# Calculated band gap, volume per atom and density for a set of crystals that contain indium

The table below lists the band gap, volume per atom and density of 11 crystals that contain indium, calculated with r2SCAN+rVV10 in the unnamed plane-wave code. The mean atomic mass column needs no calculation, since it is fixed by the formula of each crystal.

```
crystal              band gap (eV)  volume per atom (Å³)  density (g/cm³)  mean atomic mass (u)
In3NiCu (P3m1)                 0.0                  18.0             8.62                    93
In2CdGeO4 (P-3m1)              0.0                  15.0             6.63                    60
InAg4Sn2Sb (I4/mmm)            0.0                  23.2             8.12                   113
Al3In3Bi3AsP2 (Cm)             0.0                  28.9             5.70                    99
GaInAs2 (P3m1)                 0.2                  25.3             5.49                    84
In4SbAsP2 (I-42m)              0.4                  28.3             5.27                    90
Ba2NbInO6 (P4/mmm)             0.4                  14.3             6.71                    58
Sc2InN3 (P4/mmm)               0.6                  11.7             5.81                    41
Ba2TaInO6 (P4/mmm)             0.9                  14.3             7.75                    67
AlInP2 (R3m)                   1.5                  22.9             3.70                    51
TaInSn2O6 (P4/mmm)             1.9                  13.5             7.71                    63
```

On the whole, the larger the volume per atom, the higher the mean atomic mass. AlInP2 goes against the trend when set beside Ba2TaInO6. Its volume per atom is larger, 22.9 Å³ against 14.3 Å³, while its mean atomic mass is lower, 51 u against 67 u. Sc2InN3 and Al3In3Bi3AsP2 mark the lower and upper limits of the volume per atom, with 11.7 Å³ and 28.9 Å³ respectively.

Whether all of these crystals can be made is not something calculations of this kind can answer. Some of them exist only on paper.